# Calculated change in volume per atom, distance to the site's neighbours and maximum atomic spin moment of point defects in crystals that contain rhodium

I've put the change in volume per atom, distance to the site's neighbours and maximum atomic spin moment of 9 point defects in crystals that contain rhodium into the table below. The figures come from PBE calculations run in VASP.

\begin{tabular}{lrrrrr}
\hline
crystal & crystal structure & defect & change in volume (\%) & mean distance to neighbours (Å) & max. spin moment of an atom (μB) \\
\hline
RhF3 & R-3c & 16.7\% O & -0.780 & 1.872 & 0.4 \\
RhAgO2 & R-3m & 14.3\% Mn & -0.650 & 1.943 & 3.9 \\
Rh2S3 & R-3c & Ni-doped, cell of 30 atoms & -0.567 & 2.342 & 0.5 \\
Al2CoRh & P4/mmm & Cu-doped, cell of 32 atoms & -0.098 & 2.529 & 0.2 \\
Al6CoRh3Ru2 & Pmmm & 16.7\% Fe & -0.619 & 2.576 & 1.7 \\
Co3Rh2Ru & P3m1 & 8.33\% Ni & 0.103 & 2.586 & 1.8 \\
Ti2Co3Rh3 & P-4m2 & 8.33\% Ni & 0.136 & 2.612 & 0.8 \\
AlRh & CsCl type & 25\% Mo & 5.074 & 2.642 & 1.1 \\
Fe5CoRh4 & P4/m & 10\% Pt & 1.688 & 2.696 & 3.2 \\
\hline
\end{tabular}

On the whole, crystals with a larger distance to the site's neighbours also have a larger change in volume per atom, though not without exceptions. Take Al6CoRh3Ru2 with 16.7% Fe and Ni-doped Rh2S3, which do not fit: the distance to the site's neighbours of Al6CoRh3Ru2 with 16.7% Fe is larger (2.576 Å, against 2.342 Å for Ni-doped Rh2S3), whilst its change in volume per atom is smaller (-0.619 %, against -0.567 %). The change in volume per atom ranges from -0.780 % for RhF3 with 16.7% O up to 5.074 % for AlRh with 25% Mo.